### The density, band gap and effective hole mass of crystals that contain arsenic

This table lists the density, band gap and effective hole mass of 9 crystals that contain arsenic. All values were calculated with SCAN in VASP.

\begin{tabular}{lrrrr}
\hline
crystal & structure & density (g/cm³) & band gap (eV) & hole mass (mₑ) \\
\hline
Na2Be2SbAs & P-6m2 & 3.466 & 1.00 & 0.31 \\
NaLi2As & Heusler & 2.861 & 1.65 & 0.32 \\
Al2SbAs & P-4m2 & 4.008 & 0.97 & 0.21 \\
Al2AsP & Pmn2\_1 & 3.076 & 2.02 & 0.36 \\
Al6Sb3As2P & Cm & 3.836 & 0.80 & 0.22 \\
AlTlAsP & R3m & 5.657 & 0.39 & 0.09 \\
MgCdGe2As4 & I-4 & 4.858 & 0.58 & 0.12 \\
BaNbAsO6 & P312 & 4.998 & 2.46 & 1.54 \\
NaAsCO & R3m & 1.794 & 3.10 & 1.44 \\
\hline
\end{tabular}

There is a trend here. As the effective hole mass goes up, the band gap tends to go up too. Expect some exceptions. The trend does not hold for every pair. Compare Al6Sb3As2P with Al2SbAs. The effective hole mass of Al6Sb3As2P is 0.22 mₑ, that of Al2SbAs is 0.21 mₑ. But the band gap of Al6Sb3As2P is smaller, at 0.80 eV against 0.97 eV. Split the table in two. The 4 crystals that contain aluminium have a mean effective hole mass of 0.22 mₑ. The others have a mean of 0.75 mₑ.